# Computed formation energy, mean nearest-neighbour distance and density for a set of crystals that contain cadmium

Listed below are 10 crystals that contain cadmium with their formation energy, mean nearest-neighbour distance and density, calculated in SevenNet at the SevenNet-0+D3(BJ) level. The mean atomic mass is taken from the formula, not calculated. Some of these crystals exist only on paper. Calculations like these do not show which of them can be made.

```
crystal      structure  mean atomic mass (u)  formation energy (eV/atom)  mean nearest-neighbour distance (Å)  density (g/cm³)
CdPO3               R3                 38.28                      −1.491                                1.700             3.78
MgZnCd4O6           C2                 52.94                      −1.382                                2.062             5.86
KCdHCO3          P-6m2                 30.36                      −1.221                                1.669             3.62
RbCdHCO3         P-6m2                 36.98                      −1.181                                1.694             4.11
CdS          rock salt                 72.23                      −0.638                                2.717             5.98
Zn5CdS6           Amm2                 52.64                      −0.523                                2.255             4.02
ZnCdTe2           P3m1                108.25                      −0.365                                2.692             5.73
CdTe          wurtzite                120.00                      −0.363                                2.826             5.73
Mn2Cd2Te3Se         Cm                 99.56                      −0.272                                2.635             5.34
CdHg4Se5         I-4m2                130.96                      −0.257                                2.672             7.39
```

CdHg4Se5 shows the highest formation energy in the table, −0.257 eV/atom. The lowest formation energy, −1.491 eV/atom, belongs to CdPO3. The mean atomic mass and the formation energy tend to rise together: where the mean atomic mass is higher, the formation energy is mostly higher as well. The tendency does not hold for CdPO3 compared with KCdHCO3. Although the mean atomic mass of CdPO3 is higher, at 38.28 u against 30.36 u, its formation energy of −1.491 eV/atom is lower than the −1.221 eV/atom of KCdHCO3. For the 4 crystals that contain oxygen, the mean formation energy is −1.319 eV/atom. The remaining entries average −0.403 eV/atom. MgZnCd4O6 and Zn5CdS6 have nearly the same mean atomic mass (52.94 u and 52.64 u) but clearly different formation energies (−1.382 eV/atom and −0.523 eV/atom).